**Volume per atom and entropy at 298 K in crystals of space group P-4m2 that contain selenium**

This table gives calculated values of the volume per atom and entropy at 298 K for 9 crystals of space group P-4m2 that contain selenium. The calculations were carried out with PBEsol in Quantum ESPRESSO.

| crystal | volume per atom (Å³) | entropy at 298 K (J/(K·mol of atoms)) |
|---|---|---|
| Be2SeS | 15.465 | 18.33 |
| ZnBeSe2 | 19.480 | 28.84 |
| Zn2SeO | 16.331 | 30.82 |
| Mg2TeSe | 29.562 | 36.09 |
| Zn2TeSe | 25.098 | 38.71 |
| ZnCdSe2 | 25.155 | 39.72 |
| Cd2SeS | 26.477 | 39.73 |
| ZnHgSe2 | 25.450 | 43.14 |
| Cd2TeSe | 31.213 | 45.44 |

Of all the entries, Be2SeS shows the smallest volume per atom and Cd2TeSe the largest, with values of 15.465 Å³ and 31.213 Å³ respectively. Crystals with a larger volume per atom tend to have a higher entropy at 298 K as well, although the relation is not strict. A case that does not fit is that of Mg2TeSe and ZnCdSe2. The volume per atom is 29.562 Å³ for Mg2TeSe and 25.155 Å³ for ZnCdSe2, and the entropy at 298 K is 36.09 J/(K·mol of atoms) and 39.72 J/(K·mol of atoms), so the crystal with the larger volume per atom here has the lower entropy at 298 K. Grouping the table shows a difference in volume per atom: a mean of 28.624 Å³ for the 3 crystals that contain tellurium, and 21.393 Å³ for the rest.